Table of minimum direct gap and electron affinity for sheets that contain tellurium

This table holds calculated values of the minimum direct gap and electron affinity for 8 sheets that contain tellurium. All calculations used r2SCAN and were run in GPAW. Before these calculations, the structures had been relaxed with r2SCAN+D3(BJ).

```
crystal             form  minimum direct gap (eV)  electron affinity (eV)
Hf2TeSeS2   single layer                    0.439                    4.82
As2Te3      single layer                    0.933                    4.14
Sn4TeSe4S3  single layer                    1.053                    5.25
BiSbTe2Se   single layer                    1.178                    4.35
MoTeSe          4 layers                    1.307                    4.49
Bi2Te3      single layer                    1.478                    4.31
GaTe            2 layers                    1.796                    3.93
InTe        single layer                    2.018                    3.72
```

Of all entries, InTe has the largest minimum direct gap (2.018 eV), while Hf2TeSeS2 has the smallest (0.439 eV). In most cases, the crystal with the larger electron affinity has the smaller minimum direct gap. Against the tendency, the minimum direct gap of MoTeSe is larger than that of As2Te3 (1.307 eV against 0.933 eV), even though MoTeSe has the larger electron affinity (4.49 eV against 4.14 eV). Splitting the table helps here: 4 crystals contain selenium, with a mean minimum direct gap of 0.994 eV, while the other crystals average 1.556 eV.